Mean nearest-neighbour distance, density and net spin moment per atom for a set of crystals of three elements

We computed the mean nearest-neighbour distance, density and net spin moment per atom of 10 crystals of three elements with PBEsol in VASP. The values are listed below.

```
crystal   structure  mean nearest-neighbour distance (Å)  density (g/cm³)  net moment per atom (μB)
MnHO2          I4/m                                 1.44            3.433                       1.0
MnAs2O4    P4_2/mbc                                 1.84            4.238                       0.7
NbV3O8         Cmmm                                 1.93            5.076                       0.3
Ti3NbO8       P-4m2                                 1.92            5.120                       0.1
FeSbO4        I-4m2                                 1.98            5.401                       0.0
CeNi2As2     I4/mmm                                 2.49            8.434                       0.1
TiNi4Mo       F-43m                                 2.46            8.756                       0.3
Mn5Ni4Pt     P4/mmm                                 2.51            9.478                       2.1
CoCu3Ag        I4mm                                 2.51            9.665                       0.3
VRh2Sn       I4/mmm                                 2.72           10.524                       0.3
```

The density does not follow the net spin moment per atom in any obvious way here. For the 3 crystals that contain manganese, the mean net spin moment per atom comes to 1.3 μB. The other crystals give a mean of 0.2 μB. At the two ends of the range in net spin moment per atom are Mn5Ni4Pt, with 2.1 μB, and FeSbO4, with 0.0 μB.